**Computed distance to the site's neighbours and substitution energy of selected point defects in crystals that contain molybdenum**

This section collects distance to the site's neighbours and substitution energy for 15 point defects in crystals that contain molybdenum. All values are my own PBE+D3(BJ) results from VASP.

```
crystal,crystal structure,defect,mean distance to neighbours (Å),substitution energy (eV)
ReW2MoS8,Pmm2,"Nb-doped, cell of 24 atoms",2.4375,-2.20
TaMoTe2S2,P-6m2,"Nb-doped, cell of 24 atoms",2.8003,-0.37
WMoSe4,P-6m2,"Nb-doped, −1.2% biaxial strain in the (0001) plane, cell of 24 atoms",2.5513,-0.32
WMo3TeS7,P3m1,"V-doped, cell of 36 atoms",2.4950,0.04
WMoSe2S2,P-6m2,"Sc-doped, cell of 24 atoms",2.5010,0.08
TaMoSe4,P-6m2,"V-doped, −0.75% biaxial strain in the (0001) plane, cell of 24 atoms",2.4898,0.16
Mo2TeS3,P-6m2,"Sb-doped, cell of 36 atoms",2.7801,0.48
MoSnSe4,P-6m2,"As-doped, cell of 24 atoms",2.5955,0.92
WMoTe2S2,P3m1,"Bi-doped, cell of 36 atoms",2.8784,1.29
WMo3Se7S,P3m1,"I-doped, cell of 36 atoms",2.7663,1.34
ReMo3S8,Pmm2,"As-doped, cell of 24 atoms",2.5383,1.43
NbMoSe3S,P3m1,"P-doped, cell of 24 atoms",2.4353,1.92
Mo4TeSeS6,Pm,"Bi-doped, cell of 24 atoms",2.8665,2.29
NbW2MoS8,P3m1,"In-doped, cell of 36 atoms",2.6083,4.63
NbMo3S8,Pmm2,"In-doped, cell of 24 atoms",2.5636,5.20
```

The substitution energy is highest for In-doped NbMo3S8 and lowest for Nb-doped ReW2MoS8. The substitution energy and the distance to the site's neighbours do not follow each other in any clear way here. The energies below are for neutral defects, taking the pure elements as the source and sink of the exchanged atoms.